Below are 10 point defects in crystals that contain silicon. For each, substitution energy and density of states near the Fermi level were computed with PBEsol in GPAW.

```
crystal	crystal structure	defect	substitution energy (eV)	DOS within 0.4 eV of the Fermi level (states/eV per atom)
CaSi	Cmcm	Sb-doped, cell of 32 atoms	-0.1	0.4
CoNi3Si8	Pm-3m	Mn-doped, cell of 24 atoms	0.4	0.2
WSi2	I4/mmm	V-doped, +2% biaxial strain in the (001) plane, cell of 27 atoms	-0.2	0.2
Pt2SiGe	Pmn2_1	Ga-doped, cell of 32 atoms	-0.7	0.2
SiSn7	P-43m	P-doped, cell of 32 atoms	0.1	0.1
Si7C	P-4m2	P-doped, cell of 32 atoms	0.5	0.1
TiSi2	Fddd	W-doped, cell of 36 atoms	0.6	0.3
Si5Ge4C	R3m	Bi-doped, cell of 30 atoms	1.4	0.1
La2CuSi3	P-6m2	Sr-doped, cell of 24 atoms	1.1	0.5
TaSiC2	P6_3mc	In-doped, cell of 32 atoms	1.7	0.3
```

The highest substitution energy belongs to In-doped TaSiC2 (1.7 eV), and the lowest substitution energy to Ga-doped Pt2SiGe (-0.7 eV). Substitution energy and density of states near the Fermi level show no clear relation in this table. The energies are for neutral defects, with atoms exchanged with the pure elements.